Calculated substitution energy, change in volume per atom and density of states near the Fermi level of silver-doped crystals

The table lists the substitution energy, change in volume per atom and density of states near the Fermi level of 9 silver-doped crystals, calculated with r2SCAN in the unnamed plane-wave code.

| crystal | crystal structure | defect | substitution energy (eV) | change in volume (%) | DOS within 0.4 eV of the Fermi level (states/eV per atom) |
|---|---|---|---|---|---|
| InNi | P6/mmm | Ag-doped, cell of 36 atoms | 1.74 | −0.26 | 0.55 |
| TiAu2 | I4/mmm | Ag-doped, cell of 27 atoms | 0.66 | 0.01 | 0.51 |
| Sr2InPd2 | C2/c | Ag-doped, cell of 30 atoms | 1.00 | −0.74 | 0.44 |
| AuSb2 | Pa-3 | Ag-doped, cell of 24 atoms | 0.58 | 0.16 | 0.40 |
| Cu3SbTe4 | I-42m | Ag-doped, cell of 32 atoms | 0.19 | 1.41 | 0.37 |
| In2CuAu3 | P4mm | Ag-doped, cell of 24 atoms | 0.40 | 0.14 | 0.29 |
| Cu3Ge | P6_3/mmc | Ag-doped, cell of 24 atoms | 0.63 | 2.42 | 0.26 |
| RuB2 | Pmmn | Ag-doped, cell of 48 atoms | 4.88 | 0.93 | 0.26 |
| CoNi3Si8 | Cmmm | Ag-doped, cell of 24 atoms | 3.97 | 4.72 | 0.23 |

Density of states near the Fermi level and change in volume per atom are negatively correlated in this set: crystals whose density of states near the Fermi level is higher mostly have a smaller change in volume per atom. The trend does not hold for Ag-doped InNi and Ag-doped Sr2InPd2. Although the density of states near the Fermi level of Ag-doped InNi, 0.55 states/eV per atom, is higher than that of Ag-doped Sr2InPd2, 0.44 states/eV per atom, the change in volume per atom of Ag-doped InNi (−0.26 %) is larger than that of Ag-doped Sr2InPd2 (−0.74 %). With 0.55 states/eV per atom, Ag-doped InNi has the highest density of states near the Fermi level of all entries, whereas the density of states near the Fermi level of Ag-doped CoNi3Si8, 0.23 states/eV per atom, is the lowest.